### Maximum atomic spin moment and density of states near the Fermi level of crystals of three elements

I calculated the maximum atomic spin moment and density of states near the Fermi level of 15 crystals of three elements with PW91 in SIESTA, and the table below lists the results. Geometries: relaxed earlier with PBE, then kept fixed for these calculations. I took the mean atomic mass from the formula, not from the calculations.

\begin{tabular}{lrrrr}
\hline
crystal & structure & max. spin moment of an atom (μB) & DOS within 0.2 eV of the Fermi level (states/eV per atom) & mean atomic mass (u) \\
\hline
Zn2CuO3 & Imm2 & 0.00 & 0.77 & 40.4 \\
V6NiSi & Pm-3 & 0.00 & 1.78 & 49.1 \\
Sr2RuO4 & I4/mmm & 0.19 & 0.51 & 48.6 \\
Al5Co4Ni & P4/m & 0.25 & 0.56 & 42.9 \\
ZnCo3C & Pm-3m & 0.40 & 0.79 & 50.8 \\
TiNbO4 & I-4m2 & 0.46 & 0.57 & 34.1 \\
TiTaO4 & I-4m2 & 0.67 & 0.68 & 48.8 \\
ScTiO3 & R-3c & 0.77 & 0.42 & 28.2 \\
SrRuO3 & cubic perovskite & 1.27 & 0.45 & 47.3 \\
TaVO4 & Cmmm & 1.78 & 0.51 & 49.3 \\
Hf2CrN3 & P-3m1 & 2.14 & 0.33 & 75.2 \\
ScFeRh & Imma & 2.38 & 0.79 & 67.9 \\
FeCoNi & P3m1 & 2.59 & 1.18 & 57.8 \\
Fe2Co3Ni3 & P-4m2 & 2.84 & 0.77 & 58.1 \\
MnFePd2 & Pmmm & 3.99 & 0.80 & 80.9 \\
\hline
\end{tabular}

The maximum atomic spin moment and the mean atomic mass tend to rise together in this table, although a few rows break the pattern. Compare ScTiO3 and V6NiSi. The maximum atomic spin moment of ScTiO3 is larger (0.77 μB against 0.00 μB), and still its mean atomic mass is lower (28.2 u against 49.1 u).

There is one more case of this kind. Although the maximum atomic spin moment of SrRuO3 (1.27 μB) is larger than that of ZnCo3C (0.40 μB), the mean atomic mass of SrRuO3 is lower, 47.3 u compared with 50.8 u for ZnCo3C. Taking only the 4 crystals that contain iron, I get a mean maximum atomic spin moment of 2.95 μB. The others give 0.72 μB.